### Crystals of space group I4/mmm that contain tellurium compared by density, lattice parameter a and band gap

Each row is one of 7 crystals of space group I4/mmm that contain tellurium, with its calculated density, lattice parameter a and band gap. The method was PBE, and the program was the unnamed code.

```
crystal	density (g/cm³)	a (Å)	band gap (eV)
Ba3Zr2Te7	5.434	5.645	0.000
Na4MnTe2Cl2	3.247	5.738	0.000
SrLi2Ta2Te7	6.451	5.669	0.000
Na4ZnTe2Cl2	3.133	5.678	0.000
Na4MgTe2Br2	3.476	5.940	0.518
Na4MgTe2Cl2	3.091	5.891	0.727
Na4CaTe2Cl2	2.951	6.152	1.113
```

SrLi2Ta2Te7 has the highest density in the table, 6.451 g/cm³. Na4CaTe2Cl2 has the lowest density, 2.951 g/cm³. Crystals with a higher density tend to have a smaller lattice parameter a. One exception is Na4MgTe2Br2. Its density is higher than that of Na4ZnTe2Cl2, 3.476 g/cm³ against 3.133 g/cm³. Yet its lattice parameter a is larger, 5.940 Å against 5.678 Å. The crystals that contain chlorine, 4 of them, have a mean density of 3.106 g/cm³. For those that do not, it is 5.120 g/cm³.

PBE band gaps usually fall short of measured ones. Some of these crystals exist only on paper. Calculations of this kind do not show which ones can be made.